Each row of the table is one of 6 crystals of space group I-42m that contain sulfur. The columns give formation energy and lattice parameter a, calculated with LDA and the program Quantum ESPRESSO.

```
crystal	formation energy (eV/atom)	a (Å)
Pt4Te3S	-0.1177	5.31
Pt4TeS3	-0.3273	5.02
Cu2HgSiS4	-0.5210	5.36
Zn2GeS4	-0.6850	5.29
AlCd2AgS4	-0.7557	5.66
Zn2AlAgS4	-0.8595	5.41
```

Look at the column for the lattice parameter a. Its largest entry, 5.66 Å, is that of AlCd2AgS4. Its smallest entry, 5.02 Å, is that of Pt4TeS3. Compare any two crystals in the table. In most cases, the one with the larger lattice parameter a has the lower formation energy. An exception to the trend: Pt4Te3S has a larger lattice parameter a than Pt4TeS3 (5.31 Å against 5.02 Å), but a higher formation energy (−0.1177 eV/atom against −0.3273 eV/atom). For Pt4Te3S and Zn2GeS4, the lattice parameter a is almost the same, at 5.31 Å and 5.29 Å. The formation energy is clearly different. It is −0.1177 eV/atom for Pt4Te3S and −0.6850 eV/atom for Zn2GeS4.